I calculated the shear modulus, bulk modulus and mean nearest-neighbour distance of 18 crystals that contain carbon with MACE-MPA-0 in MACE, and the table below lists the results.

| crystal | structure | shear modulus (GPa) | bulk modulus (GPa) | mean nearest-neighbour distance (Å) |
|---|---|---|---|---|
| KC | I4_1/acd | 13 | 32.72 | 2.12 |
| LiAgCO3 | Pm | 10 | 33.57 | 1.55 |
| La3InC | Pm-3m | 29 | 51.07 | 2.80 |
| Ge2Sn5C3 | R3m | 12 | 61.02 | 2.22 |
| Mg3CO | Cmme | 60 | 77.76 | 2.22 |
| Ti6AlSnC2 | Fm-3m | 79 | 147.22 | 2.27 |
| Mn3In2Ru3C2 | P-4m2 | 78 | 159.13 | 2.19 |
| Ta2NbSiC2 | P-3m1 | 64 | 179.40 | 2.28 |
| TiAl2W3C2 | P-6m2 | 107 | 202.18 | 2.28 |
| HfTa2NbV2C4 | Pc | 111 | 252.04 | 2.14 |
| TaNb3SiC3 | P3m1 | 125 | 258.35 | 2.27 |
| Ti4CN3 | P-3m1 | 159 | 272.35 | 2.12 |
| ZrTaCN | P3m1 | 152 | 281.75 | 2.24 |
| TiTaNbC3 | P3m1 | 204 | 318.54 | 2.20 |
| Ta2NbMoC4 | Cmm2 | 106 | 334.61 | 2.25 |
| Nb4CN3 | Cm | 137 | 353.97 | 2.24 |
| ZrTa7C8 | I4/mmm | 219 | 368.09 | 2.23 |
| NbW2MoC4 | Cmm2 | 172 | 403.92 | 2.20 |

The mean nearest-neighbour distance ranges from 1.55 Å for LiAgCO3 to 2.80 Å for La3InC. Knowing the bulk modulus of a crystal in this table tells me little about its mean nearest-neighbour distance.